Calculated electron affinity, band gap and ionisation energy for sheets that contain bismuth

This table holds electron affinity, band gap and ionisation energy of 7 sheets that contain bismuth, each computed with PBEsol+D3 using GPAW. Structures were relaxed beforehand with r2SCAN.

| crystal | electron affinity (eV) | band gap (eV) | ionisation energy (eV) |
|---|---|---|---|
| BiSbSe3 | 4.908 | 0.61 | 5.514 |
| Bi2Sb2TeSe5 | 4.866 | 0.61 | 5.481 |
| Bi5SbTe9 | 4.562 | 0.76 | 5.319 |
| Bi2Te3 | 4.322 | 0.98 | 5.305 |
| BiSbTe2Se | 4.568 | 0.64 | 5.207 |
| Bi2Sb2Te3Se3 | 4.735 | 0.44 | 5.175 |
| BiSbTe3 | 4.311 | 0.72 | 5.034 |

Where the electron affinity is larger, the ionisation energy is higher in most cases. The comparison between Bi2Sb2Te3Se3 and Bi5SbTe9 breaks the pattern. The electron affinity is 4.735 eV for Bi2Sb2Te3Se3 and 4.562 eV for Bi5SbTe9, but the ionisation energy of Bi2Sb2Te3Se3, 5.175 eV, is lower than the 5.319 eV found for Bi5SbTe9.